Using SCAN in VASP, we obtain the effective hole mass, effective electron mass and minimum direct gap of 6 crystals of two elements. The table below lists the results. For the structures, we rely on a prior relaxation with r2SCAN.

```
crystal,hole mass (mₑ),electron mass (mₑ),minimum direct gap (eV)
TiO2 (C2/m),3.76,2.10,3.338
TiO2 (Pbca),1.51,1.35,2.682
Tl3Ru (P4_2/mnm),0.18,1.04,0.493
Cs2Te3 (Cmc2_1),1.24,0.42,0.866
Si9Ge (R3m),0.22,0.27,1.775
Sb2O5 (P2_1/c),1.16,0.24,0.886
```

Where the minimum direct gap is larger, the effective hole mass is mostly larger too. An exception is Si9Ge: its minimum direct gap of 1.775 eV is larger than that of Cs2Te3 (0.866 eV), while its effective hole mass of 0.22 mₑ is smaller than that of Cs2Te3 (1.24 mₑ). Averaged over the 3 crystals that contain oxygen, the minimum direct gap is 2.302 eV, compared with 1.045 eV for the rest.